**Computed formation energy and minimum direct gap across crystals of space group Pnma**

Listed below are the formation energy and minimum direct gap of 11 crystals of space group Pnma. The numbers come from calculations with LDA as the method and VASP as the code. Mean atomic masses were worked out from the formulas and do not depend on the method of calculation.

```
crystal  formation energy (eV/atom)  minimum direct gap (eV)  mean atomic mass (u)
CsPbI3                      -1.3368                    2.307                144.16
Bi2Se3                      -0.3475                    0.849                130.97
CsPbBr3                     -1.5589                    2.714                115.96
CsPbCl3                     -1.6797                    3.222                 89.29
La2S3                       -2.3464                    0.726                 74.80
SrLiSb                      -1.0287                    0.510                 72.11
CaHfO3                      -3.8321                    4.462                 53.31
CaCo2O4                     -2.0476                    0.349                 31.71
LiGePO5                     -2.4207                    3.650                 23.82
LiTiPO5                     -2.9890                    3.327                 20.72
MgSiO3                      -3.1156                    6.308                 20.08
```

Crystals with a higher formation energy tend to have a smaller minimum direct gap. The tendency does not hold for CsPbI3 compared with CaCo2O4. With -1.3368 eV/atom its formation energy is higher than the -2.0476 eV/atom of CaCo2O4, while its minimum direct gap of 2.307 eV is larger than 0.349 eV. The 5 crystals that contain oxygen have a mean minimum direct gap of 3.619 eV, the others one of 1.721 eV.